Crystals of three elements: effective electron mass and mean nearest-neighbour distance

This table holds calculated effective electron mass and mean nearest-neighbour distance for 8 crystals of three elements. The method is PBE+D3(BJ), and the program is VASP 6.6.1.

| crystal | structure | electron mass (mₑ) | mean nearest-neighbour distance (Å) |
|---|---|---|---|
| SiPbI6 | C2 | 0.93 | 2.75 |
| W2TeS3 | P-3m1 | 0.90 | 2.47 |
| CsCaBr3 | P6_3/mmc | 0.68 | 3.08 |
| Bi2SeO5 | Aem2 | 0.64 | 1.96 |
| ZnPb3O4 | P4mm | 0.45 | 2.23 |
| GaAuCl4 | C2/m | 0.43 | 2.43 |
| SnPb3I8 | P-3m1 | 0.32 | 3.21 |
| Zn3Te2Se | P3m1 | 0.09 | 2.54 |

No clear link between effective electron mass and mean nearest-neighbour distance appears here. Of all entries, SnPb3I8 has the largest mean nearest-neighbour distance (3.21 Å) and Bi2SeO5 the smallest (1.96 Å).